Results for the elastic constant C13, maximum zone-centre phonon frequency without LO shift and Debye temperature of crystals of space group P3m1

Calculations with PET-MAD-S 1.6 in UPET gave the elastic constant C13, maximum zone-centre phonon frequency without LO shift and Debye temperature for 10 crystals of space group P3m1, which are tabulated below.

```
crystal,C13 (GPa),"max. phonon at Γ, no LO shift (cm⁻¹)",elastic Debye temperature (K)
HfCuN2,130.1,706,395.7
Al4In2PN5,99.0,814,511.9
MgCu7Se2S6,64.0,375,257.8
GaInP2,33.6,352,341.2
Mg4TeSe3,30.8,321,237.5
AlGa2Sb2P,28.9,349,293.6
Zn3Te2Se,28.2,214,240.2
Ga4SbAs2P,25.7,351,319.9
Mg2PBr,23.7,333,322.2
Ga3InSb4,21.4,217,234.3
```

Across the table, the maximum zone-centre phonon frequency without LO shift and the elastic constant C13 mostly increased together. The tendency did not hold for Ga4SbAs2P compared with Mg4TeSe3: with a higher maximum zone-centre phonon frequency without LO shift (351 cm⁻¹ against 321 cm⁻¹), Ga4SbAs2P had a lower elastic constant C13, 25.7 GPa against 30.8 GPa. Averaged over the 4 crystals that contain gallium, the elastic constant C13 was 27.4 GPa. The remaining crystals averaged 62.6 GPa.